### Calculated density and volume per atom of crystals that contain zirconium

What follows is a table of 12 crystals that contain zirconium with their density and volume per atom, each value calculated with PBE in VASP. As is usual for PBE, the volumes are likely slightly too large and the densities therefore slightly too low. These calculations do not settle whether each of these crystals can be made, and some of them exist only on paper.

```
crystal    structure  density (g/cm³)  volume per atom (Å³)
ZrHf2TiN4       Pmm2            10.08                 11.36
Zr3N4          I-43d             4.87                 16.06
ZrHfTi2S8         P2             4.11                 20.94
Li2ZrO3         C2/c             4.09                 10.36
ZrHf2SiO8       Pmm2             7.69                 10.88
ZrCrCu6         Pmm2             7.94                 13.71
ZrHfPb2S6       Pmm2             5.53                 26.34
MgZrF6         Fm-3m             2.92                 16.34
ZrTiSe4       P4/nbm             5.43                 23.19
ZrSnO4         P-4m2             6.41                 11.82
ZrTiO4        I4_1/a             5.11                 11.00
ZrNbZn2         P4mm             7.48                 17.47
```

The highest density belongs to ZrHf2TiN4 and the lowest density belongs to MgZrF6, with values of 10.08 g/cm³ and 2.92 g/cm³. The density and the volume per atom do not seem to be connected in any obvious way here. To get the density, divide the mean atomic mass by the volume per atom. Taking the mass in u and the volume in Å³, the result times 1.6605 is the density in g/cm³. With a density of 4.11 g/cm³, ZrHfTi2S8 is almost level with Li2ZrO3 at 4.09 g/cm³, but the volume per atom is 20.94 Å³ for ZrHfTi2S8 and 10.36 Å³ for Li2ZrO3.